# Calculated lattice parameter a, elastic constant C11, elastic constant C12 and Young's modulus of crystals of space group Fm-3m that contain calcium

The following table holds calculated values of the lattice parameter a, elastic constant C11, elastic constant C12 and Young's modulus for 19 crystals of space group Fm-3m that contain calcium. The calculations were done with PBEsol in the unnamed code.

```
crystal,a (Å),C11 (GPa),C12 (GPa),Young's modulus (GPa)
BaCa3,8.89,20,13,21.76
CaMnF6,8.08,159,14,65.61
CaSiF6,7.87,172,15,73.95
Ca6SiSnN2,9.59,103,38,97.40
Ca6AuSiN2,9.52,116,33,99.49
Ca6SiGeN2,9.50,111,36,101.16
Ca6PbBiN2,9.70,111,31,104.17
Ca6SnBiN2,9.68,114,31,106.58
Ca6SiBiN2,9.58,122,30,110.89
Ca6BiSbN2,9.65,130,26,121.61
Ca2LiReO6,7.63,181,76,151.68
SrCaNb2O6,8.00,388,93,205.20
Ca2GaOsO6,7.70,311,112,211.99
SrCaZr2O6,8.23,348,74,230.85
SrCaSn2O6,8.08,316,82,231.05
SrCaHf2O6,8.18,372,73,249.59
Ca2TaAlO6,7.66,347,108,275.15
BaCaTi2O6,7.82,339,108,285.63
Ca2SiGeO6,7.31,360,137,347.49
```

The Young's modulus ranges from 21.76 GPa for BaCa3 to 347.49 GPa for Ca2SiGeO6. The Young's modulus and the elastic constant C12 broadly rise together: the crystals with a higher Young's modulus mostly have a higher elastic constant C12.

This does not hold for Ca6BiSbN2 and Ca6SiSnN2. The Young's modulus of Ca6BiSbN2 is higher (121.61 GPa against 97.40 GPa), but its elastic constant C12 is lower, at 26 GPa against 38 GPa. Averaged over the 9 crystals that contain oxygen, the Young's modulus comes to 243.18 GPa. The other crystals give a mean of 90.26 GPa.